# Computed formation energy, mean nearest-neighbour distance and net spin moment per atom in crystals of space group Cmmm that contain platinum

The values in this table were calculated, not taken from elsewhere: formation energy, mean nearest-neighbour distance and net spin moment per atom for 17 crystals of space group Cmmm that contain platinum, from PBE runs in VASP 6.6.1.

<table>
<tr><th>crystal</th><th>formation energy (eV/atom)</th><th>mean nearest-neighbour distance (Å)</th><th>net moment per atom (μB)</th></tr>
<tr><td>LaNi2Pt3</td><td>−0.63</td><td>2.668</td><td>0.12</td></tr>
<tr><td>CoNiPt2</td><td>−0.09</td><td>2.652</td><td>0.85</td></tr>
<tr><td>Fe5Pt3</td><td>−0.14</td><td>2.641</td><td>1.87</td></tr>
<tr><td>Fe5Pt2Os</td><td>0.00</td><td>2.622</td><td>1.45</td></tr>
<tr><td>Fe5CuPt2</td><td>−0.09</td><td>2.603</td><td>1.83</td></tr>
<tr><td>FeNiPdPt</td><td>−0.07</td><td>2.602</td><td>1.06</td></tr>
<tr><td>Fe2Ni3Pt3</td><td>−0.18</td><td>2.600</td><td>1.20</td></tr>
<tr><td>Al6CoPt5</td><td>−0.87</td><td>2.583</td><td>0.07</td></tr>
<tr><td>LaNi4Pt</td><td>−0.46</td><td>2.550</td><td>0.21</td></tr>
<tr><td>MnNi9Pt2</td><td>−0.08</td><td>2.531</td><td>0.82</td></tr>
<tr><td>FeNi9Pt2</td><td>−0.07</td><td>2.509</td><td>0.80</td></tr>
<tr><td>CoNi9Pt2</td><td>−0.04</td><td>2.500</td><td>0.72</td></tr>
<tr><td>Fe5Pt</td><td>−0.07</td><td>2.478</td><td>2.31</td></tr>
<tr><td>MnFe6Pt</td><td>0.00</td><td>2.477</td><td>2.17</td></tr>
<tr><td>Fe4Co3Pt</td><td>−0.06</td><td>2.476</td><td>2.13</td></tr>
<tr><td>Fe7Pt</td><td>0.03</td><td>2.448</td><td>2.17</td></tr>
<tr><td>PtIrO4</td><td>−0.62</td><td>1.991</td><td>0.00</td></tr>
</table>

There was a general tendency for a larger net spin moment per atom to go with a higher formation energy. One exception was Fe5Pt3: its net spin moment per atom was larger than that of CoNi9Pt2 (1.87 μB against 0.72 μB), yet its formation energy was lower (−0.14 eV/atom against −0.04 eV/atom). Averaged over the 10 crystals that contain iron, the formation energy was −0.07 eV/atom. For the others the mean was −0.40 eV/atom.